Films that contain tellurium, with calculated electron affinity, surface energy, band gap and ionisation energy

This entry gives electron affinity, surface energy, band gap and ionisation energy for 8 films that contain tellurium. The values come from LDA calculations in CP2K.

| crystal | crystal structure | film | electron affinity (eV) | surface energy (J/m²) | band gap (eV) | ionisation energy (eV) |
|---|---|---|---|---|---|---|
| Sn3Te2Se(010) | C2/m | 13.1 Å | 4.28 | 0.377 | 0.388 | 4.67 |
| GeSnTeS(11-20) | R3m | 6.2 Å | 4.28 | 0.495 | 0.443 | 4.72 |
| CdSnTe2(11-20) | R-3m | 4.4 Å | 4.38 | 0.278 | 0.729 | 5.11 |
| Ge2TeS(010) | Cm | 8.0 Å | 4.24 | 0.407 | 0.777 | 5.01 |
| HgZnTe2(11-20) | R3m | 6.7 Å | 3.95 | 0.319 | 1.229 | 5.18 |
| Cd2HgTe2Se(11-20) | P3m1 | 6.7 Å | 4.06 | 0.333 | 1.277 | 5.33 |
| Cd2TeSe(11-20) | R3m | 6.7 Å | 4.09 | 0.381 | 1.432 | 5.52 |
| Na2Te(111) | antifluorite | 16.4 Å | 2.32 | 0.264 | 2.052 | 4.37 |

The largest band gap is that of Na2Te(111), at 2.052 eV. The smallest band gap is that of Sn3Te2Se(010), at 0.388 eV. Band gap and electron affinity tend to move in opposite directions. Where the band gap is larger, the electron affinity is mostly smaller. Cd2TeSe(11-20) goes against this: its band gap is larger than that of HgZnTe2(11-20) (1.432 eV against 1.229 eV), yet its electron affinity is larger (4.09 eV against 3.95 eV).